The shear modulus and Debye temperature of crystals that contain nitrogen

Below are calculated values for 14 crystals that contain nitrogen. The table gives the shear modulus and Debye temperature, computed with MACE-MPA-0 in MACE.

| crystal | shear modulus (GPa) | elastic Debye temperature (K) |
|---|---|---|
| MgGeAsN (P3m1) | 36.51 | 371 |
| Al3GaIn2N6 (Cm) | 87.46 | 588 |
| Sn3N4 (P6_3/m) | 36.56 | 329 |
| ZrHf2Ti3N6 (Cm) | 130.89 | 585 |
| Li2TaBiN4 (C2/m) | 54.87 | 380 |
| TiAlN2 (P-4m2) | 75.52 | 664 |
| Co3Ni3N2 (P321) | 65.28 | 442 |
| ZrTi3N4O2 (Amm2) | 34.49 | 426 |
| Zn4SiGe3N8 (P1) | 97.40 | 613 |
| SrLi4N2 (I4_1/amd) | 25.33 | 444 |
| Zr2Ti2NbN5 (C2/m) | 114.64 | 621 |
| Zr3HfRu2N6 (P-3m1) | 95.55 | 486 |
| Ti5NbN6 (C2/m) | 149.81 | 780 |
| YSc2Al3N6 (Cm) | 48.34 | 519 |

As a tendency, the shear modulus is higher in crystals whose Debye temperature is higher. Compare TiAlN2 with ZrHf2Ti3N6. The Debye temperature is 664 K for TiAlN2 and 585 K for ZrHf2Ti3N6. The shear modulus is 75.52 GPa for TiAlN2 and 130.89 GPa for ZrHf2Ti3N6, so it is lower for the crystal with the higher Debye temperature. At the top of the range in shear modulus is Ti5NbN6, with 149.81 GPa. At the bottom is SrLi4N2, with 25.33 GPa. Of the crystals in the table, 5 contain titanium. They average 101.07 GPa in shear modulus. The remaining crystals average 60.81 GPa.